# Films with (110) faces: density of states near the Fermi level and work function

We calculated the density of states near the Fermi level and work function of 13 films with (110) faces. The method was PBEsol, and the program was Quantum ESPRESSO. The geometries used here come from an earlier relaxation with PBE.

```
crystal       crystal structure                     film  DOS within 0.2 eV of the Fermi level (states/eV per atom)  work function (eV)
Nb(110)                     bcc                   18.7 Å                                                      1.421               4.632
NiPtRu2(110)               P4mm                    5.7 Å                                                      1.268               5.139
TiAl(110)                P4/mmm                   12.0 Å                                                      0.953               4.147
K(110)                      bcc                   11.2 Å                                                      0.888               2.454
In(110)                     bcc                    5.4 Å                                                      0.652               4.090
NaBi(110)                P4/mmm                   12.2 Å                                                      0.604               3.564
Li3Mg2(110)                   –   9 Å, Li at the surface                                                      0.552               3.255
AlNi(110)             CsCl type                   12.3 Å                                                      0.492               4.855
Al2NiRh(110)             P4/mmm                    6.3 Å                                                      0.487               4.841
TaC(110)              rock salt                   14.3 Å                                                      0.376               4.163
ZrN(110)              rock salt                    9.8 Å                                                      0.361               2.855
LiAg(110)                     –  11 Å, Li at the surface                                                      0.309               3.599
TlAs(110)           zinc blende                   13.5 Å                                                      0.048               4.650
```

Of all crystals listed, Nb(110) has the highest density of states near the Fermi level (1.421 states/eV per atom). TlAs(110) has the lowest density of states near the Fermi level (0.048 states/eV per atom). Work function and density of states near the Fermi level show no clear relation in this table.